Change in volume per atom, maximum gap near the Fermi level and maximum atomic spin moment of point defects in crystals that contain oxygen

The table gives calculated change in volume per atom, maximum gap near the Fermi level and maximum atomic spin moment for 11 point defects in crystals that contain oxygen. The calculations were done in CP2K at the LDA level.

| crystal | crystal structure | defect | change in volume (%) | max. gap near the Fermi level (eV) | max. spin moment of an atom (μB) |
|---|---|---|---|---|---|
| Ga2O3 | R-3c | 25% Cd | 8.36 | 1.968 | 0.21 |
| NaNO3 | R-3c | 16.7% F | 3.59 | 2.319 | 0.46 |
| SiGeO4 | I-4 | Al-doped, +2.25% biaxial strain in the (001) plane, cell of 24 atoms | 3.24 | 4.921 | 0.22 |
| Si3GeO8 | Immm | Sb-doped, cell of 48 atoms | 3.20 | 2.311 | 0.56 |
| Mg2Ti3O8 | P6_3mc | Ag-doped, cell of 26 atoms | 3.02 | 1.510 | 0.36 |
| GaBO3 | R-3c | 16.7% N | 2.23 | 2.731 | 0.86 |
| GeSnO4 | I-4m2 | In-doped, cell of 30 atoms | 1.12 | 1.446 | 0.17 |
| Sn2SeO3 | R-3m | As-doped, cell of 24 atoms | 0.90 | 0.938 | 0.56 |
| BiIO | P4/nmm | Sn-doped, cell of 24 atoms | -1.04 | 0.559 | 0.40 |
| In2CdO4 | spinel | 25% Mg | -3.63 | 1.295 | 0.14 |
| Zr2SiGeO8 | P-4m2 | Sb-doped, cell of 24 atoms | -4.52 | 3.122 | 0.42 |

In this table we could not see any clear relation between the maximum gap near the Fermi level and the maximum atomic spin moment. The maximum atomic spin moment ranges from 0.14 μB for In2CdO4 with 25% Mg up to 0.86 μB for GaBO3 with 16.7% N.